## Computed minimum direct gap and formation energy of crystals that contain caesium

For 7 crystals that contain caesium, the table gives the minimum direct gap and formation energy. These values come from calculations with PBE, carried out in VASP 6.6.1.

| crystal | structure | minimum direct gap (eV) | formation energy (eV/atom) |
|---|---|---|---|
| Cs2SnI4Br2 | Imm2 | 0.5 | -1.1472 |
| Cs2Se3 | Cmc2_1 | 0.9 | -0.8435 |
| Cs2Se5 | P2_12_12_1 | 1.1 | -0.6302 |
| CsYCdSe3 | Cmcm | 2.1 | -1.3788 |
| Cs3HBr2 | P-6m2 | 3.0 | -1.2558 |
| Cs2KScCl6 | Fm-3m | 4.0 | -2.1299 |
| CsCaLiF4 | P4/mmm | 4.5 | -3.0413 |

As a rule, though not a strict one, the crystals with a larger minimum direct gap are those with a lower formation energy. One exception is Cs2Se5 compared with Cs2SnI4Br2. Although the minimum direct gap of Cs2Se5 is larger, at 1.1 eV against 0.5 eV, its formation energy of -0.6302 eV/atom is higher than the -1.1472 eV/atom of Cs2SnI4Br2. Of all the crystals listed, Cs2Se5 has the highest formation energy (-0.6302 eV/atom) and CsCaLiF4 the lowest (-3.0413 eV/atom). Grouping by whether they contain selenium, we find a mean formation energy of -0.9508 eV/atom for the 3 that do and -1.8936 eV/atom for those that do not.